Table of maximum atomic spin moment and maximum gap near the Fermi level for point defects in crystals that contain nitrogen

The table lists the maximum atomic spin moment and maximum gap near the Fermi level of 6 point defects in crystals that contain nitrogen. All values were calculated with PBEsol+D3 in GPAW 26.7.0. Structures: relaxed first with PBE, a separate method.

| crystal | crystal structure | defect | max. spin moment of an atom (μB) | max. gap near the Fermi level (eV) |
|---|---|---|---|---|
| NaNO3 | R-3c | Hg-doped, cell of 40 atoms | 0.3 | 1.461 |
| Si2N2O | Cmc2_1 | As-doped, cell of 30 atoms | 0.3 | 2.827 |
| MgZnSi2N4 | Pc | Si vacancy (site 2 of 2), cell of 31 atoms | 0.3 | 2.381 |
| Al2GaBN4 | Aem2 | N interstitial, cell of 33 atoms | 0.2 | 0.869 |
| Ge3N4 | Fd-3m | Ge vacancy (6-fold site), cell of 27 atoms | 0.2 | 0.306 |
| GaInN2 | P3m1 | N interstitial, cell of 37 atoms | 0.2 | 0.406 |

In most cases a larger maximum gap near the Fermi level goes with a larger maximum atomic spin moment. This is a tendency, not a law. The maximum gap near the Fermi level is largest for As-doped Si2N2O, 2.827 eV, and smallest for the Ge vacancy in Ge3N4, 0.306 eV.